The table lists density and volume per atom for 14 crystals that contain strontium, calculated with MACE-MPA-0+D3(BJ) in MACE. The mean atomic mass follows directly from the formula of each crystal and is not a result of the calculations.

\begin{tabular}{lrrr}
\hline
crystal & density (g/cm³) & mean atomic mass (u) & volume per atom (Å³) \\
\hline
SrHf2PbO6 (Pmm2) & 8.75 & 74.8 & 14.2 \\
SrHfO3 (R-3c) & 7.60 & 62.8 & 13.7 \\
BaSrHfTiO6 (P4\_2/mmc) & 6.80 & 54.7 & 13.4 \\
Sr2TiPbO6 (I4/m) & 6.51 & 52.6 & 13.4 \\
Sr2ZrPbO6 (Amm2) & 6.26 & 57.0 & 15.1 \\
SrSc2HfO6 (P4/mmm) & 5.93 & 45.2 & 12.7 \\
BaSrTi2O6 (Imm2) & 5.50 & 41.7 & 12.6 \\
SrTi2SnO6 (Fm-3m) & 5.48 & 39.8 & 12.1 \\
SrZrAl2O6 (P4/mmm) & 5.41 & 32.9 & 10.1 \\
Sr3MgNb2O9 (P-3m1) & 5.23 & 41.1 & 13.1 \\
Sr2ZrTiO6 (P4mm) & 5.07 & 41.0 & 13.4 \\
Sr2CaZr2O7 (I4mm) & 4.74 & 42.5 & 14.9 \\
SrTiAl2O6 (R32) & 4.68 & 28.5 & 10.1 \\
SrMnSO6 (P312) & 4.16 & 30.1 & 12.0 \\
\hline
\end{tabular}

Mean volume per atom: 14.2 Å³ for the 3 crystals that contain lead, 12.6 Å³ for the rest. Crystals with a larger volume per atom tend to have a higher mean atomic mass. Against the trend, Sr2ZrTiO6, although its volume per atom (13.4 Å³) is larger than that of SrSc2HfO6 (12.7 Å³), has a mean atomic mass of 41.0 u, which is lower than the 45.2 u of SrSc2HfO6.